With r2SCAN+D4 in VASP, the band gap, electron affinity and ionisation energy were calculated for 8 films with (100) faces. The table collects the results. Before these calculations, the crystal structures had been relaxed with r2SCAN.

| crystal | crystal structure | film | band gap (eV) | electron affinity (eV) | ionisation energy (eV) |
|---|---|---|---|---|---|
| LaCuSeO(100) | P4/nmm | 6.0 Å | 1.198 | 2.11 | 3.30 |
| NaMgSb(100) | P4/nmm | 11.5 Å | 1.329 | 3.02 | 4.35 |
| Al2InSb3(100) | I-4m2 | 8.9 Å | 0.982 | 3.98 | 4.97 |
| Ga3Sb2As(100) | I-4m2 | 4.2 Å | 1.002 | 4.01 | 5.01 |
| KAgSb2S4(100) | C2 | 17.1 Å | 1.507 | 3.62 | 5.13 |
| InI(100) | Cmcm | 9.5 Å | 2.040 | 3.37 | 5.41 |
| MgSb2O6(100) | P4_2/mnm | 9.4 Å | 2.328 | 6.26 | 8.59 |
| NaBF4(100) | Cmcm | 6.8 Å | 8.983 | 0.94 | 9.93 |

As a tendency, band gap and ionisation energy rise together. Entries with a larger band gap generally show a higher ionisation energy. Not every pair follows this. LaCuSeO(100) has a larger band gap than Al2InSb3(100), 1.198 eV against 0.982 eV, yet its ionisation energy is lower: 3.30 eV against 4.97 eV. Of all entries, NaBF4(100) has the highest ionisation energy (9.93 eV) and LaCuSeO(100) the lowest (3.30 eV).